## Calculated outward shift of the neighbours, defect formation energy and maximum shift of a host atom for point defects in crystals that contain platinum

I ran PBE calculations in VASP for 7 point defects in crystals that contain platinum, and the table collects their outward shift of the neighbours, defect formation energy and maximum shift of a host atom.

| crystal | crystal structure | defect | mean outward shift of neighbours (Å) | defect formation energy (eV) | max. shift of a host atom (Å) |
|---|---|---|---|---|---|
| Zr2TiPtSi4 | Pm | Pt-on-Si antisite (next to 2 Pt, 3 Si, 1 Ti and 4 Zr), cell of 32 atoms | 0.05 | −0.7 | 0.20 |
| Pd3Pt | Cu3Au type | Pd vacancy, cell of 31 atoms | −0.05 | 1.1 | 0.07 |
| Pt3Bi2S2 | I2_13 | Bi vacancy, cell of 27 atoms | 0.38 | 1.3 | 0.39 |
| PtTeSe | P3m1 | Te vacancy, cell of 26 atoms | 0.01 | 1.6 | 0.10 |
| YPtBi | half-Heusler | Pt vacancy, cell of 23 atoms | −0.06 | 1.8 | 0.07 |
| Pt4SiGe | C2/m | Pt-on-Ge antisite, cell of 24 atoms | 0.07 | 2.3 | 0.10 |
| Al10CuPt4 | I4/mmm | Al vacancy (site 2 of 3), cell of 29 atoms | 0.03 | 2.4 | 0.06 |

I see a general tendency for a larger maximum shift of a host atom to go with a larger outward shift of the neighbours. One case against the trend: for the Pd vacancy in Pd3Pt the maximum shift of a host atom is 0.07 Å and the outward shift of the neighbours is −0.05 Å, for the Al vacancy in Al10CuPt4 the maximum shift of a host atom is 0.06 Å and the outward shift of the neighbours is 0.03 Å. The larger maximum shift of a host atom here comes with the smaller outward shift of the neighbours. Of all entries, the Bi vacancy in Pt3Bi2S2 has the largest outward shift of the neighbours, at 0.38 Å, and the Pt vacancy in YPtBi has the smallest, at −0.06 Å. For the defects, I used the neutral state and the pure elements as the source and sink of atoms.